**Worked example with crystals that contain chlorine: density and volume per atom**

Below you will find 11 crystals that contain chlorine. Their density and volume per atom were calculated with PBE, and VASP was the program used. Strictly speaking, the mean atomic mass is not a result of these calculations but a value that follows from the formula.

| crystal | structure | mean atomic mass (u) | density (g/cm³) | volume per atom (Å³) |
|---|---|---|---|---|
| Pt2B2Cl | I4/mmm | 89.4 | 10.28 | 14.45 |
| Hf4Cl3 | F-43m | 117.2 | 5.62 | 34.61 |
| Tl3ICl2 | Amm2 | 135.2 | 5.45 | 41.22 |
| ZrCl5 | P6/mmm | 44.7 | 3.43 | 21.69 |
| KZr2Cl6 | P-3m1 | 48.2 | 3.21 | 24.93 |
| GaTeCl3 | cubic perovskite | 60.7 | 2.99 | 33.72 |
| TiNCl | Pmmn | 32.4 | 2.92 | 18.47 |
| GeCl2 | Cmmm | 47.8 | 2.79 | 28.42 |
| Al4Cl | I4/mmm | 28.7 | 2.35 | 20.29 |
| B3N2Cl | P4/mmm | 16.0 | 2.28 | 11.66 |
| PdCl4 | C2 | 49.6 | 2.11 | 39.03 |

Looking down the column, Tl3ICl2 has the largest volume per atom in the table (41.22 Å³), while B3N2Cl has the smallest (11.66 Å³). As a general pattern, the mean atomic mass tends to be higher where the volume per atom is larger. Some crystals may not follow it. Exceptions do occur, such as GeCl2 compared with Pt2B2Cl. With 28.42 Å³ against 14.45 Å³, GeCl2 has the larger volume per atom, but its mean atomic mass (47.8 u) is lower than that of Pt2B2Cl (89.4 u).